Here we summarize LDA calculations in the unnamed code of the band gaps for 8 crystals that contain zirconium. Before these calculations, all structures had been relaxed with r2SCAN. Note that the mean atomic mass comes from the formula alone, not from the calculations.

| crystal | structure | band gap (eV) | mean atomic mass (u) |
|---|---|---|---|
| ZrTa3Si4 | Pmmm | 0.00 | 93 |
| Ba2ZrRuO6 | P4/mmm | 0.00 | 56 |
| ZrNb2Pb3O9 | Cmmm | 0.00 | 70 |
| ZrTi2Pb3O9 | Cmmm | 2.04 | 64 |
| ZrHf2Pb3O9 | Cmmm | 2.37 | 81 |
| ZrSn2Pb3O9 | Cmmm | 2.55 | 73 |
| ZrSiC2 | P3m1 | 1.05 | 36 |
| ZrRu2Pb3O9 | Cmmm | 0.00 | 71 |

We see no clear trend linking the mean atomic mass to the band gap in this set. The 5 crystals that contain lead have a mean band gap of 1.39 eV, and the others one of 0.35 eV. Band gaps from LDA are usually on the small side compared with measured values.